### Table of maximum atomic spin moment and maximum gap near the Fermi level for point defects in crystals that contain tantalum

This table gives maximum atomic spin moment and maximum gap near the Fermi level for 9 point defects in crystals that contain tantalum. They were computed in the unnamed code at the HSE06 level.

| crystal | crystal structure | defect | max. spin moment of an atom (μB) | max. gap near the Fermi level (eV) |
|---|---|---|---|---|
| Ca2Ta2O7 | Fd-3m | P-doped, cell of 44 atoms | 0.464 | 1.229 |
| Ta3N5 | Cmcm | Ru-doped, cell of 48 atoms | 1.659 | 1.437 |
| Ba2LaTaO6 | R-3 | N-doped, cell of 30 atoms | 0.698 | 2.004 |
| ScTaO4 | P2/c | 12.5% Ir | 0.983 | 2.166 |
| TaBiO4 | P-1 | Zr-doped, cell of 24 atoms | 0.237 | 2.864 |
| LiTaO3 | R3c | Sc-doped, cell of 70 atoms | 0.583 | 3.404 |
| Ba5Ta4O15 | P-3m1 | H-doped, cell of 24 atoms | 0.297 | 3.856 |
| Ba3SrTa2O9 | P6_3/m | Cl-doped, cell of 30 atoms | 0.183 | 3.872 |
| YTaO4 | P2/c | Sr-doped, cell of 24 atoms | 0.228 | 5.108 |

Across the table, the maximum gap near the Fermi level tends to be smaller in crystals whose maximum atomic spin moment is larger. ScTaO4 with 12.5% Ir departs from this pattern relative to P-doped Ca2Ta2O7. Its maximum atomic spin moment is larger, 0.983 μB against 0.464 μB, while its maximum gap near the Fermi level is larger, 2.166 eV against 1.229 eV.